### Table of maximum atomic spin moment, substitution energy, density of states near the Fermi level and change in volume per atom, point defects in crystals that contain iron

Below are the maximum atomic spin moment, substitution energy, density of states near the Fermi level and change in volume per atom of 13 point defects in crystals that contain iron, each obtained from a PBEsol calculation in the unnamed code.

| crystal | crystal structure | defect | max. spin moment of an atom (μB) | substitution energy (eV) | DOS within 0.4 eV of the Fermi level (states/eV per atom) | change in volume (%) |
|---|---|---|---|---|---|---|
| FeNi3B4 | Pm | Co-doped, cell of 32 atoms | 0.53 | 0.115 | 0.415 | −0.10 |
| Fe5SiB2 | I4/mcm | Al-doped, cell of 32 atoms | 1.90 | 1.189 | 0.902 | 0.84 |
| LaFeSi | P4/nmm | Cr-doped, cell of 24 atoms | 1.95 | 1.045 | 0.859 | 0.79 |
| Al2Fe6C | P4/mmm | Mo-doped, cell of 36 atoms | 2.12 | 1.054 | 0.883 | 1.42 |
| Fe3Sn | P6_3/mmc | Al-doped, cell of 24 atoms | 2.19 | −0.659 | 0.751 | −2.09 |
| Fe2CoGe | F-43m | Ru-doped, cell of 32 atoms | 2.66 | 1.235 | 0.686 | 1.16 |
| Sr2TiFeO6 | P4/mmm | Pt-doped, cell of 40 atoms | 2.82 | 8.311 | 0.165 | 0.55 |
| Fe3Ni13 | P-6m2 | Co-doped, cell of 48 atoms | 2.84 | −0.024 | 1.025 | 0.05 |
| Fe3NiPdPt | Amm2 | Ru-doped, cell of 36 atoms | 2.89 | 0.699 | 0.791 | 0.55 |
| FeNi3 | Cu3Au type | Na-doped, cell of 32 atoms | 2.91 | 2.950 | 0.855 | 1.98 |
| FeNi4Pd2Pt | P4mm | Ir-doped, cell of 32 atoms | 2.94 | 0.652 | 1.225 | −0.24 |
| FePt3 | P4/mmm | Pd-doped, cell of 32 atoms | 3.31 | 0.133 | 0.930 | −0.10 |
| Ti2MnFeO6 | R3 | Co-doped, cell of 40 atoms | 3.41 | 1.031 | 0.370 | −1.05 |

In most cases, the change in volume per atom is larger where the substitution energy is higher. Pt-doped Sr2TiFeO6 runs against this: its substitution energy is higher than that of Mo-doped Al2Fe6C (8.311 eV against 1.054 eV), yet its change in volume per atom is smaller (0.55 % against 1.42 %).